This table contains 12 crystals that contain cobalt. Their formation energy, volume per atom and net spin moment per atom were computed with PBE in VASP 6.6.1. No calculation is involved in the mean atomic mass, which is given by the formula of each crystal.

```json
[
  {"crystal": "Co3O2F4", "structure": "Pmn2_1", "formation energy (eV/atom)": -1.449, "mean atomic mass (u)": 32, "volume per atom (Å³)": 10.55, "net moment per atom (μB)": 0.769},
  {"crystal": "HfFeCoSi2", "structure": "Pbcm", "formation energy (eV/atom)": -0.687, "mean atomic mass (u)": 70, "volume per atom (Å³)": 13.03, "net moment per atom (μB)": 0.000},
  {"crystal": "MnAl4CoNi4", "structure": "P4mm", "formation energy (eV/atom)": -0.535, "mean atomic mass (u)": 46, "volume per atom (Å³)": 12.07, "net moment per atom (μB)": 0.454},
  {"crystal": "Lu2Al5Co3", "structure": "Ibam", "formation energy (eV/atom)": -0.490, "mean atomic mass (u)": 66, "volume per atom (Å³)": 16.02, "net moment per atom (μB)": 0.000},
  {"crystal": "LaAl2Co", "structure": "Cmcm", "formation energy (eV/atom)": -0.358, "mean atomic mass (u)": 63, "volume per atom (Å³)": 19.74, "net moment per atom (μB)": 0.000},
  {"crystal": "MnFe2Co4Ni5", "structure": "Pmm2", "formation energy (eV/atom)": -0.042, "mean atomic mass (u)": 58, "volume per atom (Å³)": 11.16, "net moment per atom (μB)": 1.480},
  {"crystal": "V3Cr6Co3C2", "structure": "Imm2", "formation energy (eV/atom)": -0.005, "mean atomic mass (u)": 48, "volume per atom (Å³)": 10.92, "net moment per atom (μB)": 0.001},
  {"crystal": "FeCo5", "structure": "P-3m1", "formation energy (eV/atom)": 0.030, "mean atomic mass (u)": 58, "volume per atom (Å³)": 11.02, "net moment per atom (μB)": 1.782},
  {"crystal": "Co2NiCu4Pt", "structure": "P4mm", "formation energy (eV/atom)": 0.035, "mean atomic mass (u)": 78, "volume per atom (Å³)": 12.15, "net moment per atom (μB)": 0.501},
  {"crystal": "Co2Pd", "structure": "C2/m", "formation energy (eV/atom)": 0.082, "mean atomic mass (u)": 75, "volume per atom (Å³)": 12.55, "net moment per atom (μB)": 1.279},
  {"crystal": "CoRu7", "structure": "Pmmm", "formation energy (eV/atom)": 0.130, "mean atomic mass (u)": 96, "volume per atom (Å³)": 13.47, "net moment per atom (μB)": 0.136},
  {"crystal": "CoCuAg", "structure": "P3m1", "formation energy (eV/atom)": 0.279, "mean atomic mass (u)": 77, "volume per atom (Å³)": 13.73, "net moment per atom (μB)": 0.000}
]
```

As a rule, crystals whose mean atomic mass is higher also have a higher formation energy. The tendency is not followed by HfFeCoSi2 and V3Cr6Co3C2. Although the mean atomic mass of HfFeCoSi2 is higher (70 u against 48 u), its formation energy is lower than that of V3Cr6Co3C2 (-0.687 eV/atom against -0.005 eV/atom). The formation energy ranges from -1.449 eV/atom for Co3O2F4 to 0.279 eV/atom for CoCuAg.

Some of these crystals exist only on paper, and calculations of this kind do not reveal whether all of them can be made.